**Table of formation energy and density for crystals with the rock-salt structure**

Below are the formation energy and density for 11 crystals with the rock-salt structure. All values were calculated with MS2 using GPAW.

```
crystal  formation energy (eV/atom)  density (g/cm³)
LiO                         −0.8329            2.304
BN                           0.5798            3.913
ScN                         −2.0638            4.311
GaP                          0.0125            4.974
TiN                         −1.8172            5.415
GeSe                        −0.1825            5.825
VN                          −0.9917            6.205
AgI                         −0.1952            7.026
PbSe                        −0.5141            8.283
NbN                         −1.0716            8.391
TaC                         −0.5934           14.569
```

No clear connection between formation energy and density appears among the crystals listed. At the top of the range of density is TaC with 14.569 g/cm³. At the bottom is LiO with 2.304 g/cm³.